**Crystals of space group Pmn2_1: Young's modulus and volume per atom**

For 11 crystals of space group Pmn2_1 I ran PET-OMat-S+D3(BJ) calculations in UPET 0.3.1 to get the Young's modulus and volume per atom. The values are in the table.

\begin{tabular}{lrr}
\hline
crystal & Young's modulus (GPa) & volume per atom (Å³) \\
\hline
ScNbSi2 & 234.07 & 16.0 \\
Al2AsP & 108.46 & 21.5 \\
WMoSe3S & 89.25 & 19.3 \\
WMoTeSe3 & 87.39 & 21.1 \\
TaIrS4 & 75.22 & 18.6 \\
In2SbP & 65.37 & 29.9 \\
BiSbS2Br2 & 35.45 & 26.5 \\
Sb2S2IBr & 29.55 & 27.5 \\
MgMnTe2 & 27.47 & 31.8 \\
CsRbPb2Cl6 & 20.97 & 32.1 \\
CsRbPb2I6 & 17.66 & 43.4 \\
\hline
\end{tabular}

The volume per atom and the Young's modulus tend to move in opposite directions in this table, although a few rows break the pattern. One exception is Al2AsP: its volume per atom is larger than that of TaIrS4 (21.5 Å³ against 18.6 Å³), yet its Young's modulus is higher (108.46 GPa against 75.22 GPa). The volume per atom runs from 16.0 Å³ for ScNbSi2 up to 43.4 Å³ for CsRbPb2I6.